The table lists band gaps for 11 crystals of space group Fmmm, calculated with HSE06@PBE in GPAW. The calculations use structures relaxed earlier with PBEsol. The mean atomic mass is not a calculated result. It follows from the formula.

```
crystal        mean atomic mass (u)  band gap (eV)
Cs2Pb2Br3Cl3                  102.6          2.095
Cs2AgAuO2                     100.4          2.748
HfSiO4                         45.1          5.922
Cd3Br2Cl2F2                    67.3          3.546
GaTlTeSe                      120.2          0.666
HfGeO4                         52.5          5.718
BaTeSe                        114.6          1.109
Rb2Pt3S4                       98.3          2.396
RbGaTeSe                       90.4          1.846
Cs2Pb2I3Br2Cl                 125.6          1.762
Cs2Pb2IBr2Cl3                 107.3          2.109
```

The table shows a tendency toward a smaller band gap in crystals with a higher mean atomic mass. One exception: Cs2AgAuO2, with mean atomic mass 100.4 u, has a band gap of 2.748 eV, while RbGaTeSe, with mean atomic mass 90.4 u, has 1.846 eV. So Cs2AgAuO2 has the higher mean atomic mass but its band gap is larger. Band gap ranges from 0.666 eV for GaTlTeSe to 5.922 eV for HfSiO4. Mean band gap: 4.796 eV for the 3 crystals that contain oxygen, 1.941 eV for the rest. Not all of these crystals are known to be makeable. Calculations of this kind cannot show this, and some exist only on paper.